**Defect formation energy and maximum shift of a host atom of hydrogen interstitials: calculated values**

Calculations with rev-vdW-DF2 in VASP 6.6.1 were made for 13 hydrogen interstitials, and the defect formation energy and maximum shift of a host atom obtained from them are listed below.

| crystal | crystal structure | defect | defect formation energy (eV) | max. shift of a host atom (Å) |
|---|---|---|---|---|
| SnSe2 | CdI2 type | H interstitial, cell of 28 atoms | 0.59 | 0.258 |
| MnH2O2 | C2/m | H interstitial, cell of 31 atoms | 2.21 | 0.771 |
| GaInSe2 | P-3m1 | H interstitial, cell of 33 atoms | 1.24 | 0.569 |
| Ni2SbTe2 | P6_3/mmc | H interstitial, cell of 31 atoms | 0.81 | 0.119 |
| WMoTe4 | P-6m2 | H interstitial, cell of 25 atoms | 0.58 | 0.081 |
| PtSnSe3S | P3m1 | H interstitial, cell of 25 atoms | 0.44 | 0.185 |
| WMo3Te8 | Pmm2 | H interstitial, cell of 25 atoms | 0.55 | 0.163 |
| Mo4Te7Se | P3m1 | H interstitial, cell of 37 atoms | 0.64 | 0.068 |
| BN | P-6m2 | H interstitial, cell of 37 atoms | 3.34 | 0.390 |
| C | Fmmm | H interstitial, cell of 25 atoms | 1.60 | 0.272 |
| NiTeSe | P3m1 | H interstitial, cell of 28 atoms | 0.83 | 0.372 |
| MoTe2 | P6_3/mmc | H interstitial, cell of 25 atoms | 0.58 | 0.083 |
| Mo2Te3S | P3m1 | H interstitial, cell of 25 atoms | 0.44 | 0.076 |

The maximum shift of a host atom ranged from 0.068 Å for the H interstitial in Mo4Te7Se to 0.771 Å for the H interstitial in MnH2O2. In most cases, a crystal with a larger maximum shift of a host atom than another also had a higher defect formation energy. This did not hold for the H interstitial in PtSnSe3S and the H interstitial in Mo4Te7Se. The maximum shift of a host atom of the H interstitial in PtSnSe3S was larger (0.185 Å against 0.068 Å), while its defect formation energy was lower (0.44 eV against 0.64 eV). The mean maximum shift of a host atom was 0.094 Å for the 5 crystals that contain molybdenum and 0.367 Å for the others. Energies of the neutral defects were calculated for atoms exchanged with the pure elements.